For 9 crystals that contain selenium, this entry gives maximum zone-centre phonon frequency without LO shift and density as obtained from LDA calculations in SIESTA 5.4.2.

| crystal | structure | max. phonon at Γ, no LO shift (cm⁻¹) | density (g/cm³) |
|---|---|---|---|
| Mg2Cd2TeSe3 | P3m1 | 317 | 4.7 |
| In2SeS2 | P-3m1 | 276 | 4.8 |
| GeSeS | P2_1/m | 351 | 5.1 |
| MoSnSe2S2 | P-6m2 | 363 | 5.9 |
| GeSb2Se4 | R3m | 215 | 5.9 |
| MgHgSe2 | R3m | 290 | 6.0 |
| SnSe | Cmcm | 168 | 6.4 |
| ScBiTeSe2 | R3m | 247 | 6.6 |
| SnPb2Se3 | Immm | 141 | 7.7 |

Crystals with a higher density tend to have a lower maximum zone-centre phonon frequency without LO shift. Compared with In2SeS2, MoSnSe2S2 has a higher density, 5.9 g/cm³ against 4.8 g/cm³. Even so, its maximum zone-centre phonon frequency without LO shift of 363 cm⁻¹ is higher than that of In2SeS2, 276 cm⁻¹. The density ranges from 4.7 g/cm³ for Mg2Cd2TeSe3 to 7.7 g/cm³ for SnPb2Se3.